What you see in the table are the density and lattice parameter a of 17 crystals of space group P3m1 that contain sulfur, calculated with r2SCAN+D3(BJ) using GPAW. Keep in mind that the mean atomic mass comes from the formula, not from the calculations.

| crystal | mean atomic mass (u) | density (g/cm³) | a (Å) |
|---|---|---|---|
| TiSnS4 | 49.1 | 3.851 | 3.5426 |
| ZrSnS4 | 56.4 | 4.091 | 3.6626 |
| Ga8Se5S3 | 65.6 | 4.649 | 3.6932 |
| NbW2MoS8 | 67.8 | 6.171 | 3.2077 |
| TiWSeS3 | 67.8 | 5.910 | 3.2780 |
| TiSn2Se3S3 | 68.7 | 4.934 | 3.6529 |
| MoSeS | 69.0 | 6.005 | 3.2339 |
| Ge4TeSe4S3 | 69.2 | 5.176 | 3.5301 |
| Mo2TeS3 | 69.3 | 5.917 | 3.2527 |
| HfSnS4 | 70.9 | 5.174 | 3.6434 |
| HfPtS4 | 83.6 | 6.646 | 3.5790 |
| Mo2TeSe2S | 84.9 | 6.768 | 3.3211 |
| TiPtSe3S | 85.3 | 6.688 | 3.6030 |
| WSnSe2S2 | 87.4 | 6.795 | 3.4280 |
| PtSeS | 102.0 | 8.600 | 3.6338 |
| Hf2TeSeS2 | 104.6 | 6.977 | 3.6396 |
| Pt2TeSeS2 | 110.1 | 8.873 | 3.5859 |

- Of all the crystals here, Ga8Se5S3 has the largest lattice parameter a, at 3.6932 Å, and NbW2MoS8 has the smallest, at 3.2077 Å.
- Sorting by density tells you little about the lattice parameter a. The two don't follow each other in any obvious way in this set.
- The lattice parameter a in TiSnS4 3.5426 Å, ZrSnS4 3.6626 Å, HfSnS4 3.6434 Å, where one element steps down its group, neither increases nor decreases throughout.
- Group the crystals into those that contain molybdenum, 4 of them, and the others. The mean lattice parameter a is 3.2538 Å for the first group and 3.5748 Å for the second.